The table lists the calculated electron affinity, band gap and ionisation energy of 7 films that contain oxygen, obtained with RPBE in SIESTA 5.4.2. All crystal structures were relaxed beforehand with PBEsol.

| crystal | crystal structure | film | electron affinity (eV) | band gap (eV) | ionisation energy (eV) |
|---|---|---|---|---|---|
| Mg4ZnO5(001) | Immm | 7.5 Å | 2.4 | 1.7 | 4.1 |
| InCu3O2(0001) | R-3m | 13.0 Å | 3.8 | 0.3 | 4.1 |
| AlIn2Cu3O6(100) | C2/m | 15.2 Å | 4.2 | 0.5 | 4.7 |
| ZrO2(001) | P2_1/c | 5.2 Å | 2.7 | 4.0 | 6.7 |
| TiGeO4(100) | Cmmm | 12.8 Å | 5.8 | 1.6 | 7.4 |
| ScPO4(110) | I4_1/amd | 9.3 Å | 3.4 | 4.2 | 7.6 |
| Al2O3(10-11) | R-3c | 5.9 Å | 3.1 | 5.1 | 8.1 |

Crystals with a higher ionisation energy tend to have a larger band gap. Compared with Mg4ZnO5(001), AlIn2Cu3O6(100) has the higher ionisation energy (4.7 eV against 4.1 eV), yet its band gap is smaller, at 0.5 eV against 1.7 eV.